Calculated density and mean nearest-neighbour distance for crystals of space group I4/mcm

The values below were calculated, not measured. They cover density and mean nearest-neighbour distance for 15 crystals of space group I4/mcm and were obtained with PBE in VASP 6.6.1.

| crystal | density (g/cm³) | mean nearest-neighbour distance (Å) |
|---|---|---|
| In5Bi3 | 8.326 | 3.29 |
| InAuTe2 | 8.679 | 3.00 |
| KBa4Sb3O | 4.770 | 2.89 |
| GaAuTe2 | 8.567 | 2.86 |
| Nb5Sn3 | 8.631 | 2.83 |
| AlAuTe2 | 7.503 | 2.80 |
| MgPbSe2 | 6.452 | 2.79 |
| CsSn2Cl5 | 3.451 | 2.79 |
| TiV4Si3 | 5.194 | 2.47 |
| MnSi2 | 4.907 | 2.41 |
| IrRu2 | 14.347 | 2.38 |
| LuScO3 | 6.696 | 2.15 |
| Co2B | 8.204 | 2.13 |
| Fe5SnB2 | 7.571 | 2.12 |
| BaPdF4 | 4.886 | 2.12 |

Sorting by density gave no clear order in mean nearest-neighbour distance. In5Bi3 and Co2B had nearly the same density (8.326 g/cm³ and 8.204 g/cm³) but clearly different mean nearest-neighbour distance: 3.29 Å against 2.13 Å.